**Crystals of space group C2/m and their effective electron mass and density**

We tabulate the effective electron mass and density for 13 crystals of space group C2/m. Every entry was calculated. The method is PBEsol, and the program is the unnamed code.

| crystal | electron mass (mₑ) | density (g/cm³) |
|---|---|---|
| TaZn2N3 | 0.7 | 9.49 |
| ScGa2Cu3O6 | 0.6 | 5.70 |
| Li3Al2GaO6 | 0.5 | 4.00 |
| ScInN2 | 0.4 | 6.57 |
| Mg2ZnHg3O6 | 0.4 | 8.45 |
| GeSnO4 | 0.4 | 3.46 |
| Sc6InN7 | 0.4 | 5.04 |
| NaAl3Ag2O6 | 0.3 | 5.65 |
| Ca2TaN3 | 0.3 | 6.65 |
| Lu3InN4 | 0.3 | 11.13 |
| SiGeSn2O8 | 0.2 | 6.24 |
| Sc3Al2GaN6 | 0.2 | 4.70 |
| Mg2ZnCdO4 | 0.2 | 5.74 |

Of all crystals here, Lu3InN4 has the highest density. Its value is 11.13 g/cm³. The lowest density is that of GeSnO4, at 3.46 g/cm³. The density and the effective electron mass seem unrelated in this set. Among the crystals here, 3 contain aluminium. For these, the density averages 4.78 g/cm³. For all others it averages 6.85 g/cm³.